Sheets that contain aluminium: minimum direct gap, ionisation energy, electron affinity and energy above the bulk

The table lists the minimum direct gap, ionisation energy, electron affinity and energy above the bulk of 8 sheets that contain aluminium, calculated with r2SCAN+D3(BJ) in GPAW.

<table>
<tr><th>crystal</th><th>form</th><th>minimum direct gap (eV)</th><th>ionisation energy (eV)</th><th>electron affinity (eV)</th><th>energy above the bulk (J/m²)</th></tr>
<tr><td>AlCl3</td><td>2 layers</td><td>6.09</td><td>8.197</td><td>2.148</td><td>0.2</td></tr>
<tr><td>AlTe</td><td>single layer</td><td>2.27</td><td>5.207</td><td>3.040</td><td>0.2</td></tr>
<tr><td>ScAlCl6</td><td>2 layers</td><td>4.32</td><td>8.399</td><td>4.082</td><td>0.2</td></tr>
<tr><td>AlClO</td><td>2 layers</td><td>7.10</td><td>8.237</td><td>1.363</td><td>0.2</td></tr>
<tr><td>AlSe</td><td>5 layers</td><td>2.58</td><td>5.077</td><td>3.461</td><td>0.2</td></tr>
<tr><td>AlGaTe2</td><td>2 layers</td><td>2.29</td><td>5.441</td><td>3.733</td><td>0.2</td></tr>
<tr><td>AlHO2</td><td>5 layers</td><td>5.28</td><td>5.993</td><td>0.714</td><td>1.0</td></tr>
<tr><td>Al2GaTe3</td><td>single layer</td><td>2.01</td><td>5.176</td><td>3.166</td><td>0.2</td></tr>
</table>

The ionisation energy tends to be higher where the minimum direct gap is larger. One exception: AlCl3 has a larger minimum direct gap than ScAlCl6 (6.09 eV against 4.32 eV), while its ionisation energy is lower (8.197 eV against 8.399 eV). Another pair runs against the tendency: AlSe has the larger minimum direct gap (2.58 eV, against 2.27 eV for AlTe) but the lower ionisation energy (5.077 eV, against 5.207 eV). The highest ionisation energy belongs to ScAlCl6, the lowest to AlSe.